## Results for crystals that contain nitrogen: volume per atom and band gap

The table below holds the volume per atom and band gap of 11 crystals that contain nitrogen, obtained from vdW-DF3-opt1 calculations performed in Quantum ESPRESSO 7.5.

```
crystal    structure  volume per atom (Å³)  band gap (eV)
InN         wurtzite                15.551          0.000
AlGa3Bi3N       Pmm2                25.142          0.000
Al2PN           P3m1                15.169          0.000
MgScNO        P4/mmm                10.495          0.826
Mg2SbN3       Cmc2_1                13.616          1.426
GaN         wurtzite                11.463          1.779
GaN         P4_2/mnm                11.999          1.785
Mg2AsN3       Cmc2_1                12.202          2.519
Mg2PN3        Cmc2_1                10.872          3.677
BN          P6_3/mmc                 8.836          4.160
AlN        rock salt                 8.339          4.421
```

Along the series Mg2PN3 3.677 eV, Mg2AsN3 2.519 eV, Mg2SbN3 1.426 eV, where one element moves down its group, the band gap falls at each step. A larger band gap mostly goes with a smaller volume per atom. The trend does not hold for Mg2AsN3 and MgScNO. Although the band gap of Mg2AsN3 is larger (2.519 eV versus 0.826 eV), its volume per atom, 12.202 Å³, is larger than that of MgScNO, 10.495 Å³.